Densities of states near the Fermi level of crystals that contain indium

Calculations with revPBE in Elk give the densities of states near the Fermi level of 11 crystals that contain indium, collected in the table below. The atoms sit where a prior relaxation with PBE placed them. The column for mean atomic mass is the exception here: it is read off the formula, not computed.

```json
[
  {"crystal": "InN", "structure": "rock salt", "DOS within 0.2 eV of the Fermi level (states/eV per atom)": 0.01, "mean atomic mass (u)": 64.4},
  {"crystal": "In3Pt2", "structure": "P-3m1", "DOS within 0.2 eV of the Fermi level (states/eV per atom)": 0.24, "mean atomic mass (u)": 146.9},
  {"crystal": "Hf2InC", "structure": "P6_3/mmc", "DOS within 0.2 eV of the Fermi level (states/eV per atom)": 0.25, "mean atomic mass (u)": 121.0},
  {"crystal": "LiIn2Rh", "structure": "Heusler", "DOS within 0.2 eV of the Fermi level (states/eV per atom)": 0.38, "mean atomic mass (u)": 84.9},
  {"crystal": "Ta2InC", "structure": "P6_3/mmc", "DOS within 0.2 eV of the Fermi level (states/eV per atom)": 0.42, "mean atomic mass (u)": 122.2},
  {"crystal": "InHg", "structure": "R-3m", "DOS within 0.2 eV of the Fermi level (states/eV per atom)": 0.44, "mean atomic mass (u)": 157.7},
  {"crystal": "Nb2InC", "structure": "P6_3/mmc", "DOS within 0.2 eV of the Fermi level (states/eV per atom)": 0.46, "mean atomic mass (u)": 78.2},
  {"crystal": "In2CuSn", "structure": "P3m1", "DOS within 0.2 eV of the Fermi level (states/eV per atom)": 0.48, "mean atomic mass (u)": 103.0},
  {"crystal": "In2AuSn", "structure": "P3m1", "DOS within 0.2 eV of the Fermi level (states/eV per atom)": 0.49, "mean atomic mass (u)": 136.3},
  {"crystal": "ScIn3", "structure": "Cu3Au type", "DOS within 0.2 eV of the Fermi level (states/eV per atom)": 0.53, "mean atomic mass (u)": 97.4},
  {"crystal": "V2InC", "structure": "P6_3/mmc", "DOS within 0.2 eV of the Fermi level (states/eV per atom)": 0.67, "mean atomic mass (u)": 57.2}
]
```

Whatever connection there may be between mean atomic mass and density of states near the Fermi level, it does not show up in these numbers. V2InC tops the list for density of states near the Fermi level with 0.67 states/eV per atom, while InN comes last with 0.01 states/eV per atom.